The table below lists the volume per atom and density of 19 crystals of space group P-3m1, all calculated with PET-OMAD-S in UPET.

```
crystal     volume per atom (Å³)  density (g/cm³)
TaMo3N4                    10.00            10.89
Li2MgAg3                   16.03             6.24
Li2W3O9                    12.23             6.88
Y3C2I                      20.07             5.76
HfSiO4                     22.27             3.36
PtTeSe                     21.92            10.14
Sc3Rh2Ru                   16.00             7.64
Nb2SiN3                     9.58             7.40
Pb6SeS5                    26.17             7.84
NbPbC2                     16.69             8.06
ZrCu2Sb2                   20.19             7.60
Sr3ZrTi2O9                 12.50             5.26
NbSnC2                     14.40             6.79
Ge3Te2Se                   24.24             6.30
SrZn2N2                    13.16             6.22
AlIn2N3                    11.12             7.43
SrCaCu2P2                  18.91             4.64
Y3AgIr2                    20.30            10.35
Mg3Sb2                     25.70             4.09
```

A quick scan shows that the volume per atom ranges from 9.58 Å³ for Nb2SiN3 up to 26.17 Å³ for Pb6SeS5. Within this table, knowing the volume per atom of a crystal does not help to predict its density in any clear way. Remember that density equals mean atomic mass over volume per atom. For masses in u and volumes in Å³, the factor 1.6605 converts this ratio to g/cm³.